The band gap, maximum zone-centre phonon frequency without LO shift and refractive index listed here for 6 crystals that contain boron are calculated values (PBEsol, VASP 6.6.1). Calculations of this kind do not show whether all of these crystals can be made. Some exist only on paper.

| crystal | band gap (eV) | max. phonon at Γ, no LO shift (cm⁻¹) | long-wavelength refractive index |
|---|---|---|---|
| SnBN2Cl (I-4m2) | 0.921 | 1628.42 | 2.58 |
| GaBO3 (R-3c) | 4.160 | 1232.23 | 1.93 |
| GaBN2 (R3m) | 2.760 | 1067.42 | 2.33 |
| AlB2N3 (Cmc2_1) | 4.761 | 996.14 | 2.18 |
| Na2BH4ClO4 (P4/nmm) | 4.638 | 3527.35 | 1.57 |
| Al2InBN4 (P-42m) | 1.983 | 730.72 | 2.43 |

On the whole, the refractive index is lower for crystals whose band gap is larger. The tendency fails for AlB2N3 compared with GaBO3. Its band gap is larger (4.761 eV against 4.160 eV), but its refractive index is higher (2.18 against 1.93). Of all entries, AlB2N3 reaches the largest band gap, 4.761 eV, while SnBN2Cl has the smallest band gap, 0.921 eV.